**Computed band gap, birefringence and volume per atom of selected crystals that contain lutetium**

We calculated the band gap, birefringence and volume per atom of 21 crystals that contain lutetium with PBEsol, using VASP. The results are collected in the table.

\begin{tabular}{lrrrr}
\hline
crystal & structure & band gap (eV) & birefringence, extraordinary less ordinary index & volume per atom (Å³) \\
\hline
LuNiP & half-Heusler & 0.52 & 0.000 & 16.19 \\
LuAgS2 & R-3m & 1.84 & -0.172 & 19.73 \\
Lu2O3 & P6/mmm & 1.90 & 0.285 & 16.60 \\
LuAgO2 & R-3m & 2.16 & -0.092 & 15.41 \\
LuScAl2O6 & P-6m2 & 2.58 & -0.060 & 11.75 \\
LuInO3 & R-3 & 2.61 & -0.069 & 13.16 \\
LuAl2InO6 & R3 & 2.86 & -0.059 & 10.12 \\
Ba2LuTaO6 & Fm-3m & 3.35 & 0.000 & 14.56 \\
Ba2LuSbO6 & Fm-3m & 3.49 & 0.000 & 14.43 \\
LuYH6O6 & P-6 & 3.71 & 0.072 & 8.21 \\
Lu3YO6 & R3 & 3.73 & -0.107 & 14.42 \\
LaLuAl2O6 & I-42m & 3.77 & 0.073 & 10.33 \\
LuH3O3 & P6\_3 & 3.78 & 0.065 & 8.00 \\
LaLuO3 & R-3c & 3.82 & -0.135 & 14.25 \\
LuTaO4 & I4\_1/amd & 4.23 & 0.134 & 13.76 \\
LuYScAlO6 & R3 & 4.37 & -0.078 & 11.77 \\
Lu2MgHfO6 & R3 & 4.50 & -0.056 & 12.29 \\
LaLuAl2O6 & R32 & 4.92 & -0.043 & 10.32 \\
LuYAl2O6 & R32 & 5.30 & -0.047 & 9.89 \\
Cs2NaLuCl6 & Fm-3m & 5.36 & 0.000 & 29.56 \\
LuF3 & ReO3 type & 6.10 & 0.000 & 19.41 \\
\hline
\end{tabular}

The birefringence does not follow the band gap in any clear way here. The highest birefringence in the table belongs to Lu2O3, at 0.285. The lowest belongs to LuAgS2, at -0.172. Compare LaLuAl2O6 (I-42m) and LaLuO3. Their band gap is close (3.77 eV against 3.82 eV), their birefringence is not (0.073 against -0.135). Measured band gaps are usually larger than those calculated with PBEsol.